## Computed values of substitution energy, change in volume per atom and distance to the site's neighbours in point defects in crystals that contain germanium

UPET 0.3.1 was used with PET-OMAD-S to calculate substitution energy, change in volume per atom and distance to the site's neighbours. The calculations cover 8 point defects in crystals that contain germanium. The table below gives the results.

| crystal | crystal structure | defect | substitution energy (eV) | change in volume (%) | mean distance to neighbours (Å) |
|---|---|---|---|---|---|
| GeSn | wurtzite | P-doped, cell of 36 atoms | −0.02 | −0.2 | 2.6193 |
| Ge4SnC | P3m1 | Sb-doped, cell of 24 atoms | 0.19 | 0.8 | 2.6016 |
| Si2GeSn | P-4m2 | As-doped, cell of 32 atoms | 0.40 | 0.3 | 2.4690 |
| CoGe | P2_13 | As-doped, cell of 32 atoms | 0.42 | 0.3 | 2.6314 |
| SiGe7 | P3m1 | In-doped, cell of 32 atoms | 0.58 | 1.9 | 2.5529 |
| SiGe2Sn | Pm | Bi-doped, cell of 24 atoms | 0.78 | 4.1 | 2.7332 |
| Ti4AlGeC2 | P-6m2 | In-doped, cell of 32 atoms | 0.87 | 1.6 | 2.9352 |
| Si2GeC | Cm | Bi-doped, cell of 32 atoms | 1.81 | 1.5 | 2.6942 |

Crystals with a larger change in volume per atom mostly have a higher substitution energy as well. Compare In-doped SiGe7 with Bi-doped Si2GeC. The change in volume per atom is 1.9 % for In-doped SiGe7 and 1.5 % for Bi-doped Si2GeC, so it is larger for In-doped SiGe7. The substitution energy is 0.58 eV for In-doped SiGe7 and 1.81 eV for Bi-doped Si2GeC, which is lower for In-doped SiGe7.